Below, 15 crystals of space group Cmme are listed together with their volume per atom and formation energy, which were obtained from PET-OMat-S calculations in UPET.

```
crystal    volume per atom (Å³)  formation energy (eV/atom)
ScGeBiTe4                 32.06                      -0.422
Cu3Rh                     12.70                       0.110
HgSnSe                    29.24                      -0.275
FeCo                      11.37                       0.013
TaW                       17.11                      -0.045
AlW                       15.91                       0.075
TaNbGa6                   16.07                      -0.228
ScGeSbS4                  22.22                      -0.711
WMoSi4                    13.63                      -0.410
Fe2Ni                     11.33                       0.009
NbAl                      17.21                      -0.096
SrAl3Ga                   22.29                      -0.276
CdSnSe                    27.59                      -0.232
LiSbSe2                   23.49                      -0.620
AlMo                      15.78                      -0.008
```

Of all entries, ScGeBiTe4 has the largest volume per atom, at 32.06 Å³, while Fe2Ni has the smallest, at 11.33 Å³. A tendency is seen for the formation energy to fall as the volume per atom rises: a larger volume per atom mostly goes with a lower formation energy. An exception is found in NbAl and WMoSi4: the volume per atom of NbAl is larger (17.21 Å³ against 13.63 Å³), yet its formation energy is higher (-0.096 eV/atom against -0.410 eV/atom). The volume per atom of ScGeSbS4, 22.22 Å³, is close to that of SrAl3Ga, 22.29 Å³. The formation energy, however, is -0.711 eV/atom for ScGeSbS4 and -0.276 eV/atom for SrAl3Ga.